For 10 crystals of space group Cm, we calculated the Debye temperature, longitudinal speed of sound, formation energy and mean nearest-neighbour distance with PET-OMat-S, running UPET. Here is what came out.

```
crystal        elastic Debye temperature (K)  longitudinal speed of sound (km/s)  formation energy (eV/atom)  mean nearest-neighbour distance (Å)
Si7C5                                 597.15                                 7.8                      0.4628                                 1.78
Si14GeSn                              518.56                                 7.3                      0.0510                                 2.38
In2AuSb3                               94.50                                 2.7                     -0.0078                                 2.75
In8CdHgSb8Se2                         174.81                                 3.3                     -0.1700                                 2.80
TiVSiGe                               440.65                                 6.2                     -0.3443                                 2.60
AlGa3In2P6                            373.14                                 5.6                     -0.3767                                 2.41
Al4InAs2P3                            401.13                                 6.1                     -0.4926                                 2.43
NiPdPt2Ir4Si8                         370.68                                 5.2                     -0.6620                                 2.40
Y2AlGaP4                              214.53                                 4.3                     -0.6773                                 2.47
Al2GaB3N6                             958.27                                10.3                     -0.8170                                 1.65
```

Sorted by longitudinal speed of sound, the crystals come out in exactly the same order as when sorted by Debye temperature.